**Calculated defect formation energy and maximum shift of a host atom for point defects in crystals that contain germanium**

Calculated values of defect formation energy and maximum shift of a host atom follow for 9 point defects in crystals that contain germanium. Method: PET-OMat-S. Program: UPET.

| crystal | crystal structure | defect | defect formation energy (eV) | max. shift of a host atom (Å) |
|---|---|---|---|---|
| Pd5GeSn | P4/mmm | Pd-on-Sn antisite, cell of 28 atoms | 1.681 | 0.03 |
| TiVGe4 | F222 | Ti-on-V antisite, cell of 36 atoms | -0.787 | 0.03 |
| SiGe11 | P3m1 | Cu interstitial, cell of 37 atoms | 1.309 | 0.05 |
| SiGe7Sn2 | R3m | Li interstitial, cell of 31 atoms | -0.258 | 0.11 |
| PdPtGe | Pm | Pt vacancy (site 1 of 3), cell of 26 atoms | 0.570 | 0.15 |
| SiGe15 | P3m1 | Ge vacancy (site 6 of 15), cell of 47 atoms | 2.652 | 0.28 |
| Si11Ge | Pmm2 | Si vacancy (site 6 of 7), cell of 23 atoms | 3.573 | 0.36 |
| Si13Ge | R3m | Si vacancy (site 9 of 13), cell of 41 atoms | 3.534 | 0.59 |
| Si6Ge3Sn | R3m | Si vacancy (site 5 of 6), cell of 29 atoms | 2.080 | 2.09 |

- The Si vacancy in Si11Ge has the highest defect formation energy in the table, at 3.573 eV. The Ti-on-V antisite in TiVGe4 has the lowest, at -0.787 eV.
- In most cases, a higher defect formation energy goes with a larger maximum shift of a host atom.
- The Pd-on-Sn antisite in Pd5GeSn and the Li interstitial in SiGe7Sn2 go against this. The Pd-on-Sn antisite in Pd5GeSn has the higher defect formation energy (1.681 eV against -0.258 eV), yet its maximum shift of a host atom is smaller: 0.03 Å against 0.11 Å.

The defects are neutral. Their energies are for atoms exchanged with the pure elements.